Calculated values of band gaps across crystals of space group Cm that contain phosphorus

For 13 crystals of space group Cm that contain phosphorus, we calculated the band gaps with r2SCAN+D3(BJ), using VASP, and the results are collected in the table below. The crystal structures used here had been relaxed beforehand with a different method, PBEsol. The column for mean atomic mass is derived from each formula and does not depend on the calculations.

| crystal | mean atomic mass (u) | band gap (eV) |
|---|---|---|
| GaAlP2 | 40 | 1.966 |
| Al2GaAsP2 | 43 | 1.802 |
| Al6As5P | 47 | 1.797 |
| Al5As3P2 | 42 | 1.781 |
| Al2Ga2As3P | 56 | 1.496 |
| Ga5As3P2 | 64 | 1.485 |
| Al2In3As4P | 73 | 1.116 |
| Al2GaSbP2 | 51 | 1.059 |
| Al2GaP2N | 33 | 0.780 |
| Ga2In4As3P3 | 76 | 0.683 |
| In5As3P2 | 86 | 0.482 |
| Ge2SbPO | 63 | 0.000 |
| Ga2Sb2As3P | 80 | 0.000 |

The band gap drops steadily along Al5As3P2 1.781 eV, Ga5As3P2 1.485 eV, In5As3P2 0.482 eV, in which only one element changes, each time to the next member down its group. As a rule, though not without exceptions, a larger band gap goes along with a lower mean atomic mass in this set. An exception is Al6As5P: its band gap is larger than that of Al2GaP2N (1.797 eV against 0.780 eV), yet its mean atomic mass is higher (47 u against 33 u). Another case that runs against the trend involves Ga2In4As3P3 and Ge2SbPO. Although the band gap of Ga2In4As3P3 is larger (0.683 eV versus 0.000 eV), its mean atomic mass (76 u) is higher than that of Ge2SbPO (63 u). For the 3 crystals that contain antimony, the mean band gap comes to 0.353 eV, against 1.339 eV for all others.